The table lists the band gaps of 9 crystals of space group P-3m1, calculated with HSE06 in VASP. All structures were relaxed with PBE+D3(BJ) before these calculations. The mean atomic mass is not a calculated result but follows from the formula.

| crystal | band gap (eV) | mean atomic mass (u) |
|---|---|---|
| HfSnS4 | 1.731 | 70.91 |
| BiSe | 0.000 | 143.98 |
| TiSnS4 | 1.074 | 49.14 |
| CdI2 | 3.124 | 122.07 |
| PtAs2 | 0.000 | 114.97 |
| ZrSnS4 | 1.583 | 56.36 |
| ZnAl2SnO6 | 0.254 | 33.40 |
| GaInTe2 | 0.646 | 109.94 |
| Zn2In2S5 | 1.044 | 57.86 |

In the series TiSnS4 1.074 eV, ZrSnS4 1.583 eV, HfSnS4 1.731 eV, one element is replaced by the next one down its group, and the band gap rises at each step. In these data, the band gap gives no clear indication of the mean atomic mass.